### Ionisation energy, band gap and electron affinity: calculated values for films with (11-20) faces that contain germanium

The 8 films with (11-20) faces that contain germanium in this table are compared by ionisation energy, band gap and electron affinity. The calculations used LDA and were run in CP2K 2026.2.

```
crystal,crystal structure,film,ionisation energy (eV),band gap (eV),electron affinity (eV)
Si3Ge2C(11-20),P3m1,3.6 Å,5.03,0.599,4.43
GeSnTeS(11-20),R3m,6.2 Å,4.72,0.443,4.28
GePbTe2(11-20),–,"8 Å, Pb at the surface",4.53,0.488,4.04
GeSn2C(11-20),R3m,5.9 Å,4.50,0.197,4.31
Ge3Pb2Te5(11-20),–,"10 Å, Pb at the surface",4.36,0.231,4.13
Si5Ge(11-20),P3m1,"3.9 Å, H-capped",5.01,2.133,2.88
GeSnTeSe(11-20),R3m,8.3 Å,4.88,0.601,4.28
SiGePbC(11-20),P3m1,3.8 Å,4.88,0.763,4.12
```

There is a general tendency for the band gap to be larger where the ionisation energy is higher. Compare Si3Ge2C(11-20) (ionisation energy 5.03 eV, band gap 0.599 eV) with SiGePbC(11-20) (ionisation energy 4.88 eV, band gap 0.763 eV). The ionisation energy is higher for Si3Ge2C(11-20), but the band gap is smaller, contrary to the tendency.